# Crystals of four elements: calculated transverse speed of sound and volume per atom

Below are the calculated transverse speed of sound and volume per atom of 9 crystals of four elements. All values come from MACE-MPA-0+D3(BJ) calculations in MACE 0.3.16.

| crystal | structure | transverse speed of sound (km/s) | volume per atom (Å³) |
|---|---|---|---|
| Mg2SiGeO6 | R3 | 5.085 | 9.337 |
| HfSi2SnO8 | Immm | 4.444 | 10.052 |
| Y2ScAlO6 | P-6m2 | 3.877 | 12.737 |
| Sr2HfTiO6 | Amm2 | 3.718 | 13.160 |
| Sr2HfSnO6 | P4/m | 3.653 | 13.559 |
| ZrHf5Si2O16 | I-4m2 | 3.294 | 10.501 |
| Zr2HfSnO8 | C222 | 2.339 | 14.409 |
| RbKSn2O3 | R-3m | 2.075 | 23.077 |
| Ca2MgHg3O6 | C2/m | 1.695 | 15.957 |

As a tendency, the transverse speed of sound is lower for the crystals with a larger volume per atom. Sr2HfTiO6 and ZrHf5Si2O16 run against this tendency. The volume per atom is 13.160 Å³ for Sr2HfTiO6 and 10.501 Å³ for ZrHf5Si2O16, but the transverse speed of sound of Sr2HfTiO6, 3.718 km/s, is higher than that of ZrHf5Si2O16, 3.294 km/s. The largest volume per atom belongs to RbKSn2O3 (23.077 Å³). The smallest belongs to Mg2SiGeO6 (9.337 Å³). The mean volume per atom is 9.963 Å³ for the 3 crystals that contain silicon and 15.483 Å³ for all others.